Crystals that contain mercury: density of states near the Fermi level and Fermi velocity

The table below lists the density of states near the Fermi level and Fermi velocity of 8 crystals that contain mercury, calculated with PBEsol in VASP. The crystal structures were relaxed beforehand with PBE. Unlike the other columns, the mean atomic mass is not obtained from the calculations but from the composition.

```
crystal            mean atomic mass (u)  DOS within 0.2 eV of the Fermi level (states/eV per atom)  mean Fermi velocity (×10⁵ m/s)
Hg2SbCl (R3m)                    139.60                                                       0.19                             3.5
Hg2TeS (R-3m)                    140.21                                                       0.56                             5.5
Hg2BiBr (P3m1)                   172.52                                                       0.41                             6.1
Hg2PBr (P3m1)                    128.01                                                       0.29                             6.2
HgSnTeSe (P4/mmm)                131.47                                                       0.40                             6.3
Hg2TeSe (R-3m)                   151.94                                                       0.60                             6.3
Hg2AsBr (P3m1)                   139.00                                                       0.30                             6.3
MgHg2 (I4/mmm)                   141.83                                                       0.28                            10.3
```

No clear relation between the density of states near the Fermi level and the Fermi velocity is apparent in this table. Of the crystals in the table, MgHg2 has the highest Fermi velocity (10.3 ×10⁵ m/s) and Hg2SbCl the lowest (3.5 ×10⁵ m/s).